# Calculated values of density of states near the Fermi level, distance to the site's neighbours and change in volume per atom across point defects in crystals that contain carbon

For 13 point defects in crystals that contain carbon, we calculated the density of states near the Fermi level, distance to the site's neighbours and change in volume per atom with PBEsol, using the unnamed code, and the results are collected in the table below.

<table>
<tr><th>crystal</th><th>crystal structure</th><th>defect</th><th>DOS within 0.4 eV of the Fermi level (states/eV per atom)</th><th>mean distance to neighbours (Å)</th><th>change in volume (%)</th></tr>
<tr><td>Hf2CN</td><td>R-3m</td><td>6.25% P</td><td>0.2</td><td>2.4255</td><td>1.41</td></tr>
<tr><td>Sc2C</td><td>CdI2 type</td><td>O-doped, cell of 27 atoms</td><td>0.9</td><td>2.2569</td><td>-2.05</td></tr>
<tr><td>TaNb2C3</td><td>P2/m</td><td>Ti-doped, cell of 24 atoms</td><td>0.3</td><td>2.1977</td><td>-0.71</td></tr>
<tr><td>TaNbC2</td><td>R-3m</td><td>Si-doped, cell of 28 atoms</td><td>0.3</td><td>2.4206</td><td>3.54</td></tr>
<tr><td>Zr3HfC4</td><td>Cmmm</td><td>Ti-doped, −2.4% biaxial strain in the (110) plane, cell of 32 atoms</td><td>0.2</td><td>2.2583</td><td>-0.53</td></tr>
<tr><td>TaMoCN</td><td>P-6m2</td><td>P-doped, cell of 32 atoms</td><td>0.5</td><td>2.3445</td><td>3.12</td></tr>
<tr><td>Ti8C5</td><td>R-3m</td><td>P-doped, cell of 26 atoms</td><td>0.5</td><td>2.3073</td><td>4.28</td></tr>
<tr><td>TiCrC2</td><td>R-3m</td><td>Fe-doped, cell of 28 atoms</td><td>0.5</td><td>2.0229</td><td>-0.04</td></tr>
<tr><td>TiVRuC</td><td>P-3m1</td><td>B-doped, cell of 32 atoms</td><td>0.7</td><td>2.1231</td><td>0.58</td></tr>
<tr><td>Si9GeSnC</td><td>Cm</td><td>5.56% Co</td><td>0.2</td><td>2.1816</td><td>-6.30</td></tr>
<tr><td>Si2Ge9C</td><td>P3m1</td><td>Bi-doped, cell of 36 atoms</td><td>0.2</td><td>2.6920</td><td>2.55</td></tr>
<tr><td>HfTa4C5</td><td>R-3m</td><td>O-doped, cell of 40 atoms</td><td>0.3</td><td>2.3272</td><td>-0.02</td></tr>
<tr><td>Si3Ge2SnC2</td><td>P3m1</td><td>Bi-doped, cell of 32 atoms</td><td>0.1</td><td>2.5519</td><td>3.90</td></tr>
</table>

The change in volume per atom ranges from -6.30 % for Si9GeSnC with 5.56% Co up to 4.28 % for P-doped Ti8C5. There is a broad tendency for the distance to the site's neighbours to be larger in crystals whose change in volume per atom is larger. An exception is P-doped Ti8C5: its change in volume per atom is larger than that of Hf2CN with 6.25% P (4.28 % against 1.41 %), yet its distance to the site's neighbours is smaller (2.3073 Å against 2.4255 Å). Another case that runs against the trend involves Fe-doped TiCrC2 and O-doped Sc2C. Although the change in volume per atom of Fe-doped TiCrC2 is larger (-0.04 % versus -2.05 %), its distance to the site's neighbours (2.0229 Å) is smaller than that of O-doped Sc2C (2.2569 Å).